Crystals that contain sulfur and their mean nearest-neighbour distance, effective electron mass and effective hole mass

This update covers 11 crystals that contain sulfur, with the mean nearest-neighbour distance, effective electron mass and effective hole mass of each calculated with r2SCAN in the unnamed plane-wave code.

| crystal | mean nearest-neighbour distance (Å) | electron mass (mₑ) | hole mass (mₑ) |
|---|---|---|---|
| Cu2S (P4_32_12) | 2.2732 | 0.28 | 1.01 |
| MgHgS2 (I-42d) | 2.4772 | 0.21 | 0.57 |
| Cd5S4O (I-4m2) | 2.4477 | 0.14 | 0.36 |
| Li3PS4 (Pmn2_1) | 2.1813 | 0.85 | 1.42 |
| Y4Cu4SeS3O4 (I4mm) | 2.3108 | 0.35 | 0.83 |
| Cu2GeTeS2 (Imm2) | 2.3228 | 0.26 | 0.24 |
| ScAgSeS (R3m) | 2.6783 | 1.22 | 0.33 |
| In2HgS4 (P-42m) | 2.4957 | 0.18 | 0.49 |
| ScAgS2 (P3m1) | 2.5110 | 0.93 | 0.48 |
| Sc4S3O3 (R32) | 2.2583 | 1.94 | 0.67 |
| Ag3TeC3S2N3 (Cm) | 1.5822 | 0.52 | 0.65 |

None of the other crystals reaches the mean nearest-neighbour distance of ScAgSeS, which is 2.6783 Å, and none goes below that of Ag3TeC3S2N3, which is 1.5822 Å. As a rough rule here, the larger the effective hole mass, the smaller the mean nearest-neighbour distance. Cu2S and Ag3TeC3S2N3 go against this. The effective hole mass of Cu2S is larger (1.01 mₑ versus 0.65 mₑ), but its mean nearest-neighbour distance, 2.2732 Å, is larger than the 1.5822 Å of Ag3TeC3S2N3.